The table lists formation energy and Poisson's ratio for 9 crystals that contain caesium, calculated with PBEsol in VASP.

```
crystal            structure  formation energy (eV/atom)  Poisson's ratio
Cs3HF2                  Immm                      -1.846             0.28
CsRbZrI6               F-43m                      -1.439             0.28
CsNa3I4                Pm-3m                      -1.378             0.30
CsMnF3      cubic perovskite                      -2.533             0.30
Cs2GePbCl6             Fm-3m                      -1.467             0.31
CsSnICl2              P4/mmm                      -1.338             0.32
CsRbCu2O4               Amm2                      -1.047             0.33
CsTiTlBr6               P3m1                      -1.416             0.34
CsRb3                  Fm-3m                      -0.009             0.35
```

The table shows a tendency for Poisson's ratio to follow formation energy. Crystals with a higher formation energy mostly have a higher Poisson's ratio. The tendency does not hold for CsRbZrI6 and CsMnF3. Despite a higher formation energy (-1.439 eV/atom against -2.533 eV/atom), CsRbZrI6 has a lower Poisson's ratio, 0.28 against 0.30. The same break in the trend shows for CsSnICl2 and CsTiTlBr6. The formation energy of CsSnICl2 is higher, -1.338 eV/atom against -1.416 eV/atom, while its Poisson's ratio (0.32) is lower than that of CsTiTlBr6 (0.34). CsRbZrI6 and CsTiTlBr6 have nearly the same formation energy (-1.439 eV/atom, -1.416 eV/atom) but clearly different Poisson's ratio (0.28, 0.34).